The density, minimum direct gap and volume per atom of crystals that contain aluminium

Using LDA calculations run in CP2K 2026.2, the density, minimum direct gap and volume per atom were determined for 14 crystals that contain aluminium. The results are shown below. The mean atomic mass given in the table is not a calculated result but follows directly from the chemical formula.

| crystal | density (g/cm³) | minimum direct gap (eV) | mean atomic mass (u) | volume per atom (Å³) |
|---|---|---|---|---|
| Al3NO3 (R-3m) | 3.8 | 4.37 | 20.4 | 8.87 |
| ScAlO3 (Cm) | 3.8 | 3.12 | 24.0 | 10.37 |
| Al2PN (P-4m2) | 2.9 | 1.68 | 24.7 | 14.32 |
| AlGa3P4 (R3m) | 3.8 | 1.67 | 45.0 | 19.79 |
| ScAlP2 (P3m1) | 2.5 | 1.67 | 33.5 | 22.38 |
| AlInP2 (I-42d) | 3.8 | 1.56 | 50.9 | 22.23 |
| Sc2AlIn2N5 (Imm2) | 6.3 | 1.44 | 41.7 | 11.01 |
| GaAlAs2 (I-42d) | 4.6 | 1.25 | 61.6 | 22.27 |
| Al4InSb5 (R3m) | 4.7 | 0.89 | 83.2 | 29.40 |
| AlB2P3 (Cmcm) | 2.3 | 0.68 | 23.6 | 17.20 |
| Al2InSb2As (Cm) | 4.8 | 0.65 | 81.2 | 27.82 |
| Al2Ga3Sb5 (R3m) | 5.2 | 0.37 | 87.2 | 28.03 |
| Al2SbP (P3m1) | 3.6 | 0.33 | 51.7 | 23.94 |
| Al2In5As5P2 (R3m) | 5.0 | 0.19 | 76.0 | 25.29 |

Among all entries, the largest volume per atom is found for Al4InSb5 and the smallest volume per atom for Al3NO3, with values of 29.40 Å³ and 8.87 Å³ respectively. In these crystals, a larger volume per atom generally goes along with a higher mean atomic mass.

Comparing ScAlP2 with AlGa3P4 shows a departure from the tendency: ScAlP2 has the larger volume per atom (22.38 Å³ versus 19.79 Å³) but the lower mean atomic mass (33.5 u versus 45.0 u). The 3 crystals that contain nitrogen have a mean volume per atom of 11.40 Å³, while the mean for the remaining crystals is 22.61 Å³. The volume per atom is nearly identical for ScAlP2 and GaAlAs2, at 22.38 Å³ and 22.27 Å³, but their mean atomic mass differs markedly, being 33.5 u and 61.6 u respectively. Compared with measurement, LDA generally underestimates volumes slightly, which leads to slightly high densities.